A look at surface energy and mean nearest-neighbour distance in films that contain copper

Here are 11 films that contain copper, with their surface energy and mean nearest-neighbour distance as calculated with SevenNet-l3i5 using SevenNet.

```
crystal           crystal structure    film  surface energy (J/m²)  mean nearest-neighbour distance (Å)
CoCu(10-10)                   P-3m1   4.3 Å                  1.831                                2.422
Ni2Cu2Ru(001)                  C2/m   4.1 Å                  1.651                                2.445
Hf2Cu(001)                   I4/mmm  22.3 Å                  1.647                                2.809
ZrAlCu2(110)                Heusler   8.7 Å                  1.512                                2.652
CoNiCu4(11-20)                 R-3m   5.7 Å                  1.212                                2.332
Cu2O(111)                     Pn-3m   9.8 Å                  0.803                                1.845
LaCuSO(100)                  P4/nmm   5.9 Å                  0.717                                2.272
La2CoCuO6(11-20)                R-3  10.9 Å                  0.533                                1.966
Sr2CuO4(001)                 I4/mmm  18.3 Å                  0.453                                2.117
GaCuSeS(010)                     Cc   7.7 Å                  0.377                                2.289
CuS2(001)                      Pa-3   8.7 Å                  0.133                                2.164
```

- Looking at mean nearest-neighbour distance alone, Hf2Cu(001) leads with 2.809 Å, and Cu2O(111) trails with 1.845 Å.
- As a rule, mean nearest-neighbour distance and surface energy rise together in this table.
- Not every pair fits. With a mean nearest-neighbour distance of 2.289 Å, GaCuSeS(010) is ahead of Cu2O(111) at 1.845 Å, but its surface energy of 0.377 J/m² is lower than the 0.803 J/m² of Cu2O(111).
- Likewise, the mean nearest-neighbour distance of Hf2Cu(001) is larger than that of CoCu(10-10), 2.809 Å compared with 2.422 Å, and still its surface energy is lower: 1.647 J/m² for Hf2Cu(001), 1.831 J/m² for CoCu(10-10).